### Crystals that contain lead: volume per atom, formation energy and shear modulus

The table lists the volume per atom, formation energy and shear modulus of 11 crystals that contain lead, calculated with LDA in SIESTA 5.4.2. The mean atomic mass follows from the formula of each crystal and therefore does not depend on the calculations.

```
crystal    structure  volume per atom (Å³)  formation energy (eV/atom)  shear modulus (GPa)  mean atomic mass (u)
PtPb2       fluorite                 24.83                      -0.096                15.65                203.16
Pb2TeSe       P4/mmm                 30.59                      -0.456                30.17                155.24
Pb3TeSeS        P3m1                 28.63                      -0.570                32.29                143.37
Cs2CdPbI6      Fm-3m                 42.60                      -1.402                 9.51                134.68
MgPbTeSe         R3m                 26.64                      -0.760                29.21                109.52
MgPbSe2         R-3m                 24.12                      -0.932                33.87                 97.36
SnPbC2         P-4m2                 17.06                       1.205                73.07                 87.48
ZrPbN2          R-3m                 14.34                      -1.121               107.18                 81.61
BaPbO3          Imma                 15.62                      -2.061                33.39                 78.51
Cs2CdPbF6      Fm-3m                 18.89                      -2.786                22.84                 69.94
SiPbC2           R3m                 13.92                       0.863                99.45                 64.83
```

ZrPbN2 has the highest shear modulus in the table (107.18 GPa). The lowest shear modulus is found for Cs2CdPbI6 (9.51 GPa). With some exceptions, the crystals with larger volumes per atom are those with lower shear moduli. Pb2TeSe and PtPb2 run against this tendency. Although the volume per atom of Pb2TeSe is larger, 30.59 Å³ as against 24.83 Å³, its shear modulus (30.17 GPa) is higher than that of PtPb2 (15.65 GPa). Measured volumes are usually slightly larger than those from LDA, so the calculated densities are slightly high.